We calculate the minimum direct gaps of 12 crystals that contain calcium with PBE+D3, using GPAW, and collect the results in the table below. We take the structures from an earlier relaxation with PBEsol. The column for mean atomic mass comes from the formula alone.

```
crystal,mean atomic mass (u),minimum direct gap (eV)
CaMgC2O6 (R-3),18.44,5.51
CaZnC2O6 (R-3),22.55,5.00
CaMgO2 (R-3m),24.10,4.49
CaCdC2O6 (R-3),27.25,4.40
CaTe (rock salt),83.84,2.64
Ca3PCl3 (Pm-3m),36.79,1.77
Ca3AsCl3 (Pm-3m),43.07,1.76
Ca2SbCl (P3m1),59.34,1.47
Ca4Sb2O (I4/mmm),59.98,1.16
CaZn2P2 (P-3m1),46.56,1.10
CaCd2P2 (P-3m1),65.37,1.00
CaMg2Bi2 (P-3m1),101.33,0.55
```

In most cases, a larger minimum direct gap goes together with a lower mean atomic mass. Compare CaTe with CaZn2P2: CaTe has the larger minimum direct gap, 2.64 eV against 1.10 eV, while its mean atomic mass of 83.84 u is higher than the 46.56 u of CaZn2P2. The minimum direct gap ranges from 0.55 eV for CaMg2Bi2 to 5.51 eV for CaMgC2O6.